The table below gives density, mean nearest-neighbour distance and formation energy for 8 crystals that contain nitrogen, all calculated with MACE-MPA-0 using MACE 0.3.16.

```
crystal,structure,density (g/cm³),mean nearest-neighbour distance (Å),formation energy (eV/atom)
Hf3TiN4,P4/mmm,11.800,2.20,-1.80
GaAl3N4,Pmm2,4.179,1.90,-1.06
Sc3GaIn2N6,C2/m,6.099,2.22,-0.84
Zr2HfW3N6,P3,11.848,2.12,-0.78
Al5As2P2N,R3m,3.060,2.26,-0.53
Zr3HfC2N2,Cmmm,8.424,2.30,-1.41
Ti4CN,I-4m2,4.590,2.07,-0.99
AlGa4BN6,Cm,5.303,1.81,-0.64
```

The largest mean nearest-neighbour distance in the table belongs to Zr3HfC2N2 (2.30 Å), the smallest to AlGa4BN6 (1.81 Å). In this set, mean nearest-neighbour distance and density do not seem to be related in any clear way.